Results for bismuth-doped crystals: distance to the site's neighbours, change in volume per atom and maximum gap near the Fermi level

I ran PBE calculations in VASP 6.6.1 for 8 bismuth-doped crystals, and the table gives the resulting distance to the site's neighbours, change in volume per atom and maximum gap near the Fermi level.

```
crystal     crystal structure                      defect  mean distance to neighbours (Å)  change in volume (%)  max. gap near the Fermi level (eV)
ZnCd2HgTe4                I-4  Bi-doped, cell of 32 atoms                             3.07                   2.6                               0.495
K2MnTe2                  Ibam  Bi-doped, cell of 30 atoms                             3.16                   3.6                               0.566
Mg4Te2SeS                  Pm  Bi-doped, cell of 32 atoms                             2.89                   2.0                               0.787
S                      P3_121  Bi-doped, cell of 27 atoms                             2.57                   3.3                               0.909
MgZnO2                   P3m1  Bi-doped, cell of 36 atoms                             2.26                   4.2                               1.737
MgF2                     Imma  Bi-doped, cell of 24 atoms                             2.42                   3.9                               3.915
Cs2LiLuCl6              Fm-3m  Bi-doped, cell of 40 atoms                             2.72                   1.4                               4.315
SiO2                   P6_322  Bi-doped, cell of 36 atoms                             2.11                   4.0                               4.428
```

There was a general tendency for a larger maximum gap near the Fermi level to go with a smaller distance to the site's neighbours. One exception was Bi-doped Cs2LiLuCl6: its maximum gap near the Fermi level was larger than that of Bi-doped MgZnO2 (4.315 eV against 1.737 eV), yet its distance to the site's neighbours was larger (2.72 Å against 2.26 Å).

Averaged over the 3 crystals that contain tellurium, the maximum gap near the Fermi level was 0.616 eV. For the others the mean was 3.061 eV. The smallest maximum gap near the Fermi level belonged to Bi-doped ZnCd2HgTe4 (0.495 eV) and the largest maximum gap near the Fermi level to Bi-doped SiO2 (4.428 eV).